Computed band gap and effective hole mass for crystals of four elements

The table below collects the band gap and effective hole mass for 7 crystals of four elements, computed with LDA in SIESTA.

| crystal | structure | band gap (eV) | hole mass (mₑ) |
|---|---|---|---|
| Hf2SiGeO8 | P-1 | 2.7 | 1.96 |
| Mg2AlGa3O8 | R-3m | 3.6 | 1.42 |
| Sr2HfSnO6 | P4/m | 3.4 | 1.09 |
| HfPtSe2S2 | P2/m | 0.3 | 0.48 |
| HfTiPb2O6 | P4/mmm | 1.6 | 0.41 |
| ZnHgPI | Pmm2 | 1.3 | 0.34 |
| AlIn2AsP2 | Cm | 1.0 | 0.18 |

- Of all the crystals here, Mg2AlGa3O8 gives the largest band gap, 3.6 eV, and HfPtSe2S2 the smallest band gap, 0.3 eV.
- Broadly, crystals with a larger band gap also have a larger effective hole mass, though not every pair follows this.
- Not every pair fits. With 1.3 eV, ZnHgPI has a larger band gap than HfPtSe2S2 (0.3 eV), and still its effective hole mass of 0.34 mₑ is smaller than that of HfPtSe2S2, 0.48 mₑ.
- Averaging the band gap over the 4 crystals that contain oxygen gives 2.8 eV. Over the others it gives 0.9 eV.

Keep in mind that LDA tends to give band gaps smaller than the measured values.